# Computed change in volume per atom and distance to the site's neighbours: point defects in crystals that contain arsenic

The change in volume per atom and distance to the site's neighbours shown here for 18 point defects in crystals that contain arsenic are calculated values. The unnamed code was used, with r2SCAN as the method.

| crystal | crystal structure | defect | change in volume (%) | mean distance to neighbours (Å) |
|---|---|---|---|---|
| MgSnAsP | I2_12_12_1 | Ca-doped, cell of 40 atoms | 1.51 | 2.794 |
| Mg2AsI | P3m1 | 11.1% Te, −0.75% biaxial strain in the (0001) plane | −0.49 | 2.772 |
| In4SbAs2P | Amm2 | 25% Sn | 2.50 | 2.763 |
| Al2In3As5 | R3m | Pb-doped, cell of 40 atoms | 1.19 | 2.751 |
| CdSnAs2 | I-42d | 25% In | 1.94 | 2.678 |
| Al8SbAs7 | C2 | 3.57% Sn | 0.89 | 2.641 |
| AlIn6As7 | Cm | Cd-doped, cell of 28 atoms | −0.13 | 2.632 |
| In8As5N3 | I-4m2 | S-doped, cell of 32 atoms | −0.55 | 2.597 |
| Al7GaAs8 | P-4m2 | Mg-doped, cell of 32 atoms | 0.97 | 2.564 |
| GaIn3BiAs3 | Amm2 | Si-doped, cell of 32 atoms | −0.74 | 2.549 |
| AlGa2As2P | P3m1 | Se-doped, cell of 24 atoms | 1.05 | 2.548 |
| TaNb3AsP3 | Pmm2 | 16.7% S | −0.32 | 2.546 |
| BeCdGe2As4 | I-4 | Al-doped, cell of 40 atoms | −0.20 | 2.469 |
| GaAlAs2 | Pmn2_1 | S-doped, cell of 32 atoms | −0.03 | 2.466 |
| Ga2AgAsSe2 | I-4m2 | Zn-doped, cell of 30 atoms | −0.37 | 2.450 |
| Ga4SbAsP2 | R3m | Si-doped, cell of 32 atoms | −0.63 | 2.363 |
| CuAsS | Pnma | 25% P | −2.46 | 2.303 |
| Ga3SbAs2 | P3m1 | 12.5% C | −5.31 | 2.061 |

The largest change in volume per atom in the table is found for In4SbAs2P with 25% Sn (2.50 %), the smallest for Ga3SbAs2 with 12.5% C (−5.31 %). In general, the change in volume per atom is larger where the distance to the site's neighbours is larger. This does not hold for every pair. Mg2AsI with 11.1% Te has a larger distance to the site's neighbours than Se-doped AlGa2As2P (2.772 Å against 2.548 Å), but a smaller change in volume per atom (−0.49 % against 1.05 %).